## Table of band gap and volume per atom for crystals of two elements

Using the unnamed code with PBE+D3(BJ), we computed band gap and volume per atom for 17 crystals of two elements. The values follow. Band gaps from PBE+D3(BJ) tend to fall below measured ones.

| crystal | structure | band gap (eV) | volume per atom (Å³) |
|---|---|---|---|
| Be2C | antifluorite | 1.2 | 6.51 |
| TiN | rock salt | 0.0 | 9.30 |
| Al2O3 | Pmm2 | 3.8 | 9.62 |
| MgH2 | CdCl2 type | 2.7 | 10.12 |
| CaC8 | P6/mmm | 0.0 | 10.50 |
| TiO2 | I4_1/amd | 2.1 | 11.66 |
| W2C | P-3m1 | 0.0 | 12.38 |
| SiO2 | Fd-3m | 5.4 | 17.19 |
| ZrS | rock salt | 0.0 | 17.25 |
| GeS2 | 2H-MoS2 type | 0.0 | 18.01 |
| Mg2Ge | antifluorite | 0.1 | 21.08 |
| NaCl | rock salt | 5.2 | 21.73 |
| In3As | P4mm | 0.0 | 24.37 |
| CdS | zinc blende | 1.1 | 25.05 |
| SnSe | GeS type | 0.5 | 26.26 |
| KBr | rock salt | 4.5 | 35.36 |
| CsBr | CsCl type | 4.5 | 39.83 |

Values of volume per atom run from 6.51 Å³ (Be2C) up to 39.83 Å³ (CsBr). Here the band gap and the volume per atom are not clearly related. Averaged over the 3 crystals that contain carbon, the volume per atom is 9.80 Å³. For the rest it is 20.49 Å³.